For 15 crystals of space group P3m1 that contain nitrogen, the minimum optical phonon frequency, elastic constant C12 and volume per atom given here were computed with PET-OMAD-S, using UPET.

```
crystal     min. optical phonon at Γ (cm⁻¹)  C12 (GPa)  volume per atom (Å³)
Hf3VC2N2                              57.65     134.36                 11.36
HfTa2CN2                              93.04     151.95                 10.96
Ta3VC2N2                              85.99     161.36                 10.42
AlGa2BN4                             111.95     194.58                  9.81
Al3P2N                                86.27      65.71                 16.82
ZrNb2CN2                             113.84     151.70                 11.14
ScInAsN                               70.54      68.58                 20.05
GaB2SbN2                              68.89     782.10                 11.68
In6PN5                                35.81      91.44                 16.90
GaB3Sb2N2                             34.71    4773.44                 13.24
ScGa2In3N6                            46.63     107.65                 13.91
Ta2V2CN                               53.04     128.94                 11.94
Nb2WCN2                              144.44     184.17                 10.59
YSc2Al3N6                             93.67     130.50                 10.21
RbAu3IN                               31.52      39.24                 28.92
```

The highest minimum optical phonon frequency in the set belongs to Nb2WCN2 (144.44 cm⁻¹), and the lowest belongs to RbAu3IN (31.52 cm⁻¹). Crystals with a higher minimum optical phonon frequency tend to have a smaller volume per atom, though the trend is not strict. Compare Al3P2N with Hf3VC2N2. The former has the higher minimum optical phonon frequency, 86.27 cm⁻¹ against 57.65 cm⁻¹, but its volume per atom is larger, 16.82 Å³ against 11.36 Å³. A mean minimum optical phonon frequency of 50.99 cm⁻¹ is found for the 3 crystals that contain indium, compared with 81.25 cm⁻¹ for all other entries.

These results say nothing about whether each crystal can be made, and some of the structures exist only on paper.